## Calculated density and volume per atom of crystals of space group Im-3m

For 14 crystals of space group Im-3m, the table gives the density and volume per atom as calculated with PBE in the unnamed plane-wave code. The mean atomic mass is not computed but derived from the chemical formula.

\begin{tabular}{lrrr}
\hline
crystal & density (g/cm³) & mean atomic mass (u) & volume per atom (Å³) \\
\hline
Bi & 8.5 & 209.0 & 40.94 \\
AlAu3 & 13.0 & 154.5 & 19.72 \\
Hf5C3 & 13.2 & 116.1 & 14.60 \\
Pd4B & 9.7 & 87.3 & 14.99 \\
Ga3Sb & 6.1 & 82.7 & 22.60 \\
HgSi4 & 4.7 & 62.6 & 22.19 \\
Al4NiPd3 & 7.2 & 60.7 & 14.02 \\
IrC3 & 10.6 & 57.1 & 8.93 \\
Al4Ni3Pd & 6.3 & 48.8 & 12.80 \\
MoSi3 & 4.5 & 45.1 & 16.66 \\
Mg4Sn & 2.4 & 43.2 & 30.03 \\
CdF3 & 5.4 & 42.4 & 12.93 \\
NbC4 & 3.9 & 28.2 & 11.99 \\
Be & 1.4 & 9.0 & 10.68 \\
\hline
\end{tabular}

The density ranges from 1.4 g/cm³ for Be to 13.2 g/cm³ for Hf5C3. In general, the density is higher for crystals whose mean atomic mass is higher. One exception is Ga3Sb, whose mean atomic mass (82.7 u) is higher than that of IrC3 (57.1 u) while its density (6.1 g/cm³) is lower than that of IrC3 (10.6 g/cm³). Although the atoms of Ga3Sb are heavier than those of IrC3, they occupy more room (22.60 Å³ against 8.93 Å³ per atom), which makes Ga3Sb the less dense of the two.

The volumes calculated with PBE usually exceed measured ones slightly, so the densities are slightly underestimated.